We calculated the band gap and formation energy of 14 crystals that contain calcium with r2SCAN in GPAW. The table reports the results. The column of mean atomic masses is taken from the formulas rather than computed.

| crystal | mean atomic mass (u) | band gap (eV) | formation energy (eV/atom) |
|---|---|---|---|
| Ca2CdH6 (I4/mmm) | 22 | 0.324 | -0.306 |
| CaCu2Pt3 (Cmmm) | 125 | 0.000 | -0.499 |
| CaPb2P2 (P-3m1) | 103 | 0.282 | -0.634 |
| CaAsP2 (C2/m) | 44 | 0.000 | -0.687 |
| CaCu2GeSe4 (I-42m) | 69 | 0.965 | -0.728 |
| CaCuAs (P6_3/mmc) | 60 | 0.146 | -0.945 |
| CaMg2P2 (P-3m1) | 30 | 1.787 | -1.148 |
| CaAlSbS (R3m) | 55 | 1.712 | -1.166 |
| Ca3Te2Se (P-6m2) | 76 | 2.035 | -1.947 |
| SrCaSn2O6 (Fm-3m) | 46 | 2.528 | -2.397 |
| CaHfAl2O6 (R32) | 37 | 4.468 | -3.312 |
| CaTiO3 (Cmcm) | 27 | 2.570 | -3.414 |
| SrCaTi2O6 (Imm2) | 32 | 2.587 | -3.415 |
| SrCaHf2O6 (P4/mmm) | 58 | 4.289 | -3.541 |

The 5 crystals that contain oxygen have a mean band gap of 3.288 eV. The others average 0.806 eV. As a rule, a larger band gap goes with a lower formation energy, though the rule need not hold for every pair. Ca2CdH6 and CaAsP2 form an exception. The band gap of Ca2CdH6 (0.324 eV) is larger than that of CaAsP2 (0.000 eV). Even so, the formation energy of Ca2CdH6 (-0.306 eV/atom) is higher than that of CaAsP2 (-0.687 eV/atom). A further exception appears when CaHfAl2O6 is compared with SrCaTi2O6. Here CaHfAl2O6 shows the larger band gap (4.468 eV against 2.587 eV). Yet its formation energy of -3.312 eV/atom is higher than the -3.415 eV/atom found for SrCaTi2O6.